### Crystals of 5 elements and their calculated effective electron mass, volume per atom and band gap

Calculations with VASP at the PBEsol level yielded the effective electron mass, volume per atom and band gap reported below for 11 crystals of 5 elements.

| crystal | structure | electron mass (mₑ) | volume per atom (Å³) | band gap (eV) |
|---|---|---|---|---|
| NaLiSc2Hf4O12 | Pm | 1.62 | 11.564 | 4.05 |
| Al2Ga2SbAs2P | Ama2 | 0.14 | 23.544 | 0.66 |
| KLaSiCO6 | Pmn2_1 | 0.60 | 14.722 | 3.74 |
| HfTiSiSnO8 | I-4m2 | 2.16 | 11.301 | 2.65 |
| MgHfZnSnO6 | R3 | 0.33 | 11.317 | 3.07 |
| YSc4AlIn2N8 | Pm | 0.33 | 11.610 | 0.83 |
| Zn3CdTeSe2S | Cm | 0.09 | 24.266 | 0.79 |
| BaSr2CaSb2O | I4mm | 0.19 | 30.303 | 0.79 |
| Sc2Al3GaIn2N8 | C2/m | 0.36 | 10.226 | 1.97 |
| Y2Sc3Al2InN8 | Pm | 0.33 | 11.415 | 0.65 |
| Li4ZrTiSi2O10 | P4mm | 1.85 | 10.503 | 3.26 |

In general, a larger effective electron mass goes along with a smaller volume per atom in this set. For KLaSiCO6 and MgHfZnSnO6 the tendency does not hold. With 0.60 mₑ, the effective electron mass of KLaSiCO6 is larger than the 0.33 mₑ of MgHfZnSnO6, yet its volume per atom, 14.722 Å³, is larger than 11.317 Å³. Another case of this kind is NaLiSc2Hf4O12, whose effective electron mass of 1.62 mₑ exceeds the 0.36 mₑ of Sc2Al3GaIn2N8, yet whose volume per atom of 11.564 Å³ is larger than the corresponding 10.226 Å³.